## Crystals that contain lead: net spin moment per atom and degree of spin polarisation near the Fermi level

I ran PBEsol calculations in VASP on 13 crystals that contain lead, and the table below collects their net spin moment per atom and degree of spin polarisation near the Fermi level. The mean atomic mass is not a calculated result. It follows directly from the formula.

| crystal | net moment per atom (μB) | mean atomic mass (u) | degree of spin polarisation (%) |
|---|---|---|---|
| V2SnPbO6 (Fm-3m) | 0.06 | 52 | 10.2 |
| VPbB2O6 (R-3) | 0.10 | 38 | 100.0 |
| TiFePb2O6 (P4/mmm) | 0.34 | 61 | 52.8 |
| MnCu2PbS4 (I-42m) | 0.38 | 65 | 73.3 |
| FeHgPb2O4 (P4/mmm) | 0.38 | 92 | 73.7 |
| Zr2FePbO6 (P4/mmm) | 0.40 | 54 | 100.0 |
| CoCuRePb (F-43m) | 0.61 | 129 | 15.1 |
| NbCrPb (P-62m) | 0.67 | 117 | 14.9 |
| ErZnPb (half-Heusler) | 0.77 | 147 | 89.4 |
| CdFeCoPb (P4mm) | 0.86 | 109 | 63.9 |
| LuFe2Pb2 (I4/mmm) | 0.97 | 140 | 10.1 |
| LaFe2Pb2 (I4/mmm) | 1.04 | 133 | 37.6 |
| CrPb2 (P6_422) | 1.36 | 155 | 3.5 |

On the whole, the net spin moment per atom follows the mean atomic mass: a higher mean atomic mass mostly comes with a larger net spin moment per atom. CoCuRePb and CdFeCoPb do not fit the tendency. With 129 u against 109 u, CoCuRePb has the higher mean atomic mass, while its net spin moment per atom of 0.61 μB is smaller than the 0.86 μB of CdFeCoPb.